**Calculated band gap and formation energy of crystals of three elements**

Below are the band gap and formation energy of 10 crystals of three elements. All values come from calculations with MS1 in VASP.

```
crystal	band gap (eV)	formation energy (eV/atom)
LaNbS4 (C2/c)	0.82	-1.443
Al2TeS2 (I4_1md)	3.20	-0.982
Al2PtIr (Heusler)	0.00	-0.966
Mg3BN3 (P4/mmm)	0.62	-0.868
ZrTaC2 (P-3m1)	0.00	-0.714
TaNb3Rh12 (Im-3m)	0.00	-0.621
TiCo2Si2 (I4/mmm)	0.00	-0.550
InAuTe2 (I-42d)	0.00	-0.268
VCo2Si2 (I4/mmm)	0.00	-0.258
GeSnAs2 (I-42d)	0.00	0.173
```

The band gap and the formation energy tend to move in opposite directions: crystals with a larger band gap mostly show a lower formation energy. Compare Al2TeS2 and LaNbS4. Although the band gap of Al2TeS2 is larger (3.20 eV against 0.82 eV), its formation energy (-0.982 eV/atom) is higher than the -1.443 eV/atom of LaNbS4.